## Calculated effective hole mass, minimum direct gap and elastic constant C44 of crystals that contain zinc

Below are 8 crystals that contain zinc with their effective hole mass, minimum direct gap and elastic constant C44. The values come from optB88-vdW calculations in SIESTA 5.4.2.

| crystal | structure | hole mass (mₑ) | minimum direct gap (eV) | C44 (GPa) |
|---|---|---|---|---|
| Zn6Te2Se3S | P3m1 | 0.218 | 0.38 | 19 |
| Zn4TeSe3 | R3m | 0.229 | 0.44 | 17 |
| ZnGeN2 | R-3m | 0.639 | 0.75 | 82 |
| ZnTe | R3m | 0.224 | 1.23 | 19 |
| ZnSe | R3m | 0.247 | 1.32 | 24 |
| ZnBeTeSe | P3m1 | 0.333 | 1.50 | 26 |
| ZnSiN2 | R-3m | 0.681 | 2.78 | 57 |
| ZnBeS2 | P3m1 | 0.555 | 3.28 | 31 |

On the whole, the effective hole mass is larger where the elastic constant C44 is higher. Zn6Te2Se3S and Zn4TeSe3 go against this: Zn6Te2Se3S has the higher elastic constant C44 (19 GPa against 17 GPa), yet its effective hole mass is smaller (0.218 mₑ against 0.229 mₑ).